**Computed ionisation energy and electron affinity for a set of films that contain tin**

For 7 films that contain tin, the ionisation energy and electron affinity were calculated with PBE+D3 in VASP. The values are given below. Geometries: relaxed earlier with PBE.

```
crystal	crystal structure	film	ionisation energy (eV)	electron affinity (eV)
Cs2SnI6(111)	Fm-3m	20.9 Å	5.70	5.3
Mg2SnO4(100)	Pbam	7.8 Å	6.53	4.9
SiGeSn2(001)	C2/m	22.5 Å, H-capped	4.29	4.3
GeSnO4(010)	Cmmm	13.3 Å	7.42	6.6
Si3SnC4(11-20)	P3m1	8.1 Å	4.94	4.7
Cd2SnO4(010)	Pbam	5.1 Å	5.62	4.7
Sn3N4(0001)	P6_3/m	6.9 Å	5.80	5.6
```

Of all entries, the electron affinity is largest for GeSnO4(010), at 6.6 eV, and smallest for SiGeSn2(001), at 4.3 eV. As a rule, the ionisation energy rises with the electron affinity in this table. Against the tendency, the ionisation energy of Cs2SnI6(111) is lower than that of Mg2SnO4(100) (5.70 eV against 6.53 eV), although Cs2SnI6(111) has the larger electron affinity (5.3 eV against 4.9 eV).